We ran PBEsol calculations in VASP 6.6.1 for 8 point defects in crystals that contain rhodium. The table shows the resulting density of states near the Fermi level and distance to the site's neighbours.

| crystal | crystal structure | defect | DOS within 0.4 eV of the Fermi level (states/eV per atom) | mean distance to neighbours (Å) |
|---|---|---|---|---|
| Al3Rh | Cu3Au type | Ga-doped, cell of 32 atoms | 0.31 | 2.7236 |
| LaRhGe3 | I4mm | Ga-doped, cell of 25 atoms | 0.32 | 2.5852 |
| Rh3Pb2S2 | R-3m | Cl-doped, cell of 28 atoms | 0.51 | 2.4292 |
| NbRh3 | Cu3Au type | 16.7% Pd | 0.63 | 2.7257 |
| YRh2 | cubic Laves | 25% La | 0.69 | 3.1508 |
| CaRh2 | cubic Laves | Cd-doped, cell of 24 atoms | 1.04 | 3.0575 |
| Rh | fcc | Ag-doped, cell of 27 atoms | 1.40 | 2.7135 |
| CoRh | R-3m | Ni-doped, cell of 32 atoms | 1.43 | 2.5885 |

The density of states near the Fermi level is highest for Ni-doped CoRh (1.43 states/eV per atom) and lowest for Ga-doped Al3Rh (0.31 states/eV per atom). The density of states near the Fermi level does not tell you much about the distance to the site's neighbours here. We see no clear trend.